## Crystals of space group Pn-3m: minimum optical phonon frequency and mean nearest-neighbour distance

The table lists the minimum optical phonon frequency and mean nearest-neighbour distance of 7 crystals of space group Pn-3m, calculated with PBE in VASP 6.6.1.

```
crystal,min. optical phonon at Γ (cm⁻¹),mean nearest-neighbour distance (Å)
Na2O,34.27,2.19
Hg2O,-246.47,2.29
Mg3As2,-45.47,2.69
In2S,-196.67,2.85
Cu2O,68.82,1.87
Ag2O,44.85,2.08
Li2O,21.94,1.81
```

In general, where the minimum optical phonon frequency is higher, the mean nearest-neighbour distance is smaller. Ag2O and Li2O go the other way. Ag2O has the higher minimum optical phonon frequency, 44.85 cm⁻¹ against 21.94 cm⁻¹, and still its mean nearest-neighbour distance is larger, 2.08 Å against 1.81 Å.

The phonon table reports each imaginary frequency with a minus sign. This signals that the structure, in this form, is not stable.